The table below lists the density of states near the Fermi level, distance to the site's neighbours and change in volume per atom of 9 lanthanum-doped crystals, all calculated with r2SCAN in VASP.

| crystal | crystal structure | defect | DOS within 0.4 eV of the Fermi level (states/eV per atom) | mean distance to neighbours (Å) | change in volume (%) |
|---|---|---|---|---|---|
| ThPt2 | cubic Laves | La-doped, cell of 24 atoms | 0.7 | 3.275 | 0.0 |
| Y | fcc | La-doped, cell of 27 atoms | 1.6 | 3.633 | 0.4 |
| YMg | CsCl type | La-doped, cell of 32 atoms | 1.0 | 3.352 | 0.8 |
| YB6 | Pm-3m | La-doped, cell of 28 atoms | 0.1 | 3.018 | 1.2 |
| W | bcc | La-doped, cell of 32 atoms | 0.4 | 2.804 | 1.6 |
| YB2C2 | P4/mbm | La-doped, cell of 40 atoms | 0.2 | 2.778 | 1.9 |
| Ti | hcp | La-doped, cell of 36 atoms | 1.2 | 3.025 | 2.1 |
| YC2 | I4/mmm | La-doped, cell of 24 atoms | 0.3 | 2.724 | 2.9 |
| MoN | P6_3mc | La-doped, cell of 32 atoms | 0.4 | 2.403 | 4.5 |

La-doped Y has the highest density of states near the Fermi level in the table, 1.6 states/eV per atom, and La-doped YB6 the lowest density of states near the Fermi level, 0.1 states/eV per atom. As a loose trend, the distance to the site's neighbours is larger in those crystals whose density of states near the Fermi level is higher. The trend is not without exceptions. The density of states near the Fermi level of La-doped MoN is higher than that of La-doped YB6, 0.4 states/eV per atom compared with 0.1 states/eV per atom, but the distance to the site's neighbours of La-doped MoN is smaller: 2.403 Å against 3.018 Å.